## Calculated band gaps of crystals that contain oxygen

Listed below are 13 crystals that contain oxygen with their band gaps. These are calculated values, obtained with r2SCAN+SOC in VASP 6.6.1. The crystal structures had been relaxed beforehand with PBEsol. I should add that the mean atomic mass comes from the formula, not from the calculations.

```
crystal                    mean atomic mass (u)  band gap (eV)
ZnSiO3 (R3c)                               28.3           4.50
GeO2 (I-42d)                               34.9           4.45
GdNbO4 (I4_1/a)                            52.4           4.32
SrHfO3 (cubic perovskite)                  62.8           4.24
SrZrO3 (cubic perovskite)                  45.4           3.87
NiO (R-3m)                                 37.3           2.29
SrTiO3 (cubic perovskite)                  36.7           2.24
SrSnO3 (cubic perovskite)                  50.9           2.10
BiSbO4 (Cmmm)                              65.8           1.15
VSiO2 (R-3m)                               27.8           0.00
CuSiO3 (R3c)                               27.9           0.00
VSnO2 (R-3m)                               50.4           0.00
BaMoO3 (cubic perovskite)                  56.3           0.00
```

In this table, the band gap and the mean atomic mass do not appear to be related in any clear way. The series SrTiO3 2.24 eV, SrZrO3 3.87 eV, SrHfO3 4.24 eV varies a single element down its group, and the band gap grows with each step.